A table of maximum atomic spin moment and maximum gap near the Fermi level for point defects in crystals that contain gallium

The table lists the maximum atomic spin moment and maximum gap near the Fermi level of 12 point defects in crystals that contain gallium. All values were calculated with LDA in CP2K. The structures come from an earlier relaxation with PBEsol.

| crystal | crystal structure | defect | max. spin moment of an atom (μB) | max. gap near the Fermi level (eV) |
|---|---|---|---|---|
| Al3GaO6 | R3 | Zn-doped, cell of 40 atoms | 0.12 | 4.2 |
| Al2GaN3 | Cmc2_1 | C-doped, cell of 36 atoms | 0.48 | 2.9 |
| MgZnGa4O8 | F-43m | Zn-on-Ga antisite, cell of 28 atoms | 0.15 | 2.1 |
| AlGa3O6 | R3 | Hg-doped, cell of 40 atoms | 0.14 | 2.1 |
| ZnGa4CdO8 | F-43m | Zn-on-Ga antisite, cell of 28 atoms | 0.16 | 1.5 |
| AlGa5Se3S3 | – | Se-on-Ga antisite (next to 1 Al, 2 S and 1 Se), sheet, cell of 36 atoms | 0.21 | 1.4 |
| GaAlP2 | Cm | Ga vacancy (site 2 of 2), cell of 31 atoms | 0.38 | 1.3 |
| Al4GaAsP4 | R3m | Ga-on-As antisite, cell of 70 atoms | 0.00 | 0.6 |
| Ga2InN3 | P3m1 | Ga-on-N antisite (site 1 of 6), cell of 36 atoms | 0.00 | 0.6 |
| Al2GaP3 | P3m1 | P-on-Ga antisite, cell of 24 atoms | 0.00 | 0.4 |
| Ga3InN4 | P3m1 | Fe-doped, cell of 32 atoms | 3.89 | 0.3 |
| MgScGaSnN4 | Pm | Si-doped, +3.6% biaxial strain in the (100) plane, cell of 32 atoms | 0.67 | 0.2 |

The mean maximum atomic spin moment is 1.26 μB among the 4 crystals that contain nitrogen and 0.14 μB among the remaining ones. In this table, maximum atomic spin moment and maximum gap near the Fermi level show no clear relation.